**Crystals of space group Cm that contain phosphorus, bulk modulus, longitudinal speed of sound and mean nearest-neighbour distance**

Calculated bulk modulus, longitudinal speed of sound and mean nearest-neighbour distance of 9 crystals of space group Cm that contain phosphorus are given below. Method: GFN1-xTB. Program: tblite.

| crystal | bulk modulus (GPa) | longitudinal speed of sound (km/s) | mean nearest-neighbour distance (Å) |
|---|---|---|---|
| B6AsP5 | 160.8 | 10.05 | 1.983 |
| AlB5P6 | 134.8 | 9.73 | 2.018 |
| Al8GaInP10 | 69.5 | 6.59 | 2.409 |
| Al2GaAsP2 | 67.7 | 5.90 | 2.397 |
| AlGa3In2AsP5 | 70.0 | 5.26 | 2.429 |
| Al6GaAs6P | 65.8 | 5.23 | 2.405 |
| AlGa3In2As3P3 | 65.5 | 4.78 | 2.435 |
| Al3Ga2InAs5P | 64.1 | 4.70 | 2.421 |
| AlGa3SbAs2P | 61.0 | 4.58 | 2.459 |

The mean nearest-neighbour distance of AlGa3SbAs2P, 2.459 Å, is the largest in the table. That of B6AsP5, 1.983 Å, is the smallest. The table shows a tendency toward a smaller mean nearest-neighbour distance in crystals with a higher longitudinal speed of sound. The tendency does not hold for Al8GaInP10 and Al2GaAsP2. Although the longitudinal speed of sound of Al8GaInP10 (6.59 km/s) is higher than that of Al2GaAsP2 (5.90 km/s), its mean nearest-neighbour distance (2.409 Å) is larger than that of Al2GaAsP2 (2.397 Å).